## Table of band gaps for crystals that contain lead

For 10 crystals that contain lead, this entry gives band gaps as obtained from PBE calculations in SIESTA 5.4.2. Structural relaxation preceded these calculations and was done with PBEsol. Only the formula is needed for the mean atomic mass, which is therefore not a result of the calculations. Usually, PBE gives band gaps smaller than those measured.

| crystal | structure | band gap (eV) | mean atomic mass (u) |
|---|---|---|---|
| FePdSnPb3 | C2 | 0.000 | 150 |
| TaMnSi2Pb2 | C2/m | 0.000 | 118 |
| ZrHf2Pb3O9 | Cm | 3.067 | 81 |
| SnPbO3 | R32 | 1.426 | 75 |
| RbLaPb2O6 | P4/mmm | 0.000 | 73 |
| RuPbO3 | Imma | 0.000 | 71 |
| Sr2HfPbO6 | P4/mmm | 0.739 | 66 |
| Ba2TiPbO6 | Fm-3m | 1.420 | 63 |
| PbTiO3 | P4mm | 1.723 | 61 |
| Si7Ge4PbC4 | P3m1 | 0.000 | 46 |

Averaged over the 7 crystals that contain oxygen, the band gap is 1.196 eV, against 0.000 eV for the rest. In this set, the band gap does not follow the mean atomic mass in any recognizable way.